**Crystals of space group R3m: elastic constant C11 and c-axis lattice thermal conductivity at 300 K**

This table contains 7 crystals of space group R3m with their elastic constant C11 and c-axis lattice thermal conductivity at 300 K, calculated with PBEsol in the unnamed code.

```
crystal      C11 (GPa)  c-axis lattice thermal conductivity at 300 K (W/(m K))
Al5As3P2           142                                                   29.37
Al7As6P            136                                                   37.48
Al2GaIn2As5        114                                                    9.55
Ge11Sn3            110                                                   13.53
Ga4In3Sb7           81                                                    7.38
Cd4HgTe3Se2         68                                                    1.32
Cd3Hg2Te5           65                                                    1.55
```

The highest elastic constant C11 in the table is that of Al5As3P2 (142 GPa), the lowest that of Cd3Hg2Te5 (65 GPa). In most cases, the higher the elastic constant C11, the higher the c-axis lattice thermal conductivity at 300 K. One exception: elastic constant C11 is 142 GPa for Al5As3P2 and 136 GPa for Al7As6P, while c-axis lattice thermal conductivity at 300 K is 29.37 W/(m K) for Al5As3P2 and 37.48 W/(m K) for Al7As6P, so the c-axis lattice thermal conductivity at 300 K of Al5As3P2 is lower despite its higher elastic constant C11. The 3 crystals that contain aluminium have a mean elastic constant C11 of 131 GPa. For the others, the mean is 81 GPa.